## Band gaps of crystals that contain lead

Below are band gaps for 11 crystals that contain lead. These are calculated values, obtained with vdW-DF-cx in SIESTA 5.4.2. Before these calculations, all structures had been relaxed with PBEsol. The mean atomic mass needs no calculation. It is fixed by the formula.

| crystal | band gap (eV) | mean atomic mass (u) |
|---|---|---|
| Zr3PbO4F6 (Fm-3m) | 2.77 | 47.06 |
| Zr2SnPbO6 (P4/mmm) | 2.02 | 60.44 |
| Ti2SnPb3O9 (P4/mmm) | 1.79 | 65.34 |
| Ba2ZrPbO6 (P4/mmm) | 1.34 | 66.91 |
| ZrHfPb2O6 (P4/mmm) | 2.36 | 78.01 |
| HfNbPb2O6 (R3m) | 0.00 | 78.18 |
| Hf2SnPb3O9 (P4/mmm) | 2.40 | 82.75 |
| ScPb3S4 (Pm-3m) | 0.00 | 99.35 |
| ScPbSe2 (P4/mmm) | 0.00 | 102.52 |
| Pb2TeSe (P4mm) | 0.00 | 155.24 |
| La4Pb3 (I-43d) | 0.00 | 168.18 |

The band gap and the mean atomic mass tend to move in opposite directions in this table. An exception: Hf2SnPb3O9 has a larger band gap than Ti2SnPb3O9 (2.40 eV against 1.79 eV), yet its mean atomic mass of 82.75 u is higher than the 65.34 u of Ti2SnPb3O9. Mean band gap: 1.81 eV for the 7 crystals that contain oxygen, 0.00 eV for the rest.